# Elastic constant C44, mean nearest-neighbour distance and shear modulus in a set of crystals that contain magnesium

For 13 crystals that contain magnesium, the elastic constant C44, mean nearest-neighbour distance and shear modulus were obtained from MACE-MPA-0 calculations carried out with MACE, and the results are collected in the following table.

```
crystal	structure	C44 (GPa)	mean nearest-neighbour distance (Å)	shear modulus (GPa)
Mg2GaCuTe4	I-42m	21	2.69	15.9
Mg4SiGeSn2O12	R3	103	1.93	102.2
MgSeO	R3m	14	2.19	20.1
MgCu4O5	R3m	14	1.96	18.4
Mg3Zn2CdSe6	P3m1	15	2.56	18.4
SrLi2MgAsPO8	P3	49	1.79	46.0
MgAl	R-3m	28	2.97	24.0
Mg2Zn2Ge3SnO12	R3	48	1.95	67.7
MgSnN2	I-42d	87	2.10	57.2
Mg2AgAu	Heusler	45	2.87	26.2
Mg2SnPBr3	P4/mmm	15	2.83	19.2
MgSiSeC	R3m	5	2.03	13.4
LaMg	CsCl type	35	3.43	22.8
```

Among the crystals in the table, Mg4SiGeSn2O12 has the highest shear modulus, at 102.2 GPa, while MgSiSeC has the lowest, at 13.4 GPa. A higher shear modulus is usually accompanied by a higher elastic constant C44 in this table. Not every crystal fits. MgSeO has a higher shear modulus than Mg2GaCuTe4 (20.1 GPa against 15.9 GPa), but a lower elastic constant C44 (14 GPa against 21 GPa). Splitting the table into the 4 crystals that contain tin and the remainder gives mean shear moduli of 61.6 GPa and 22.8 GPa, respectively.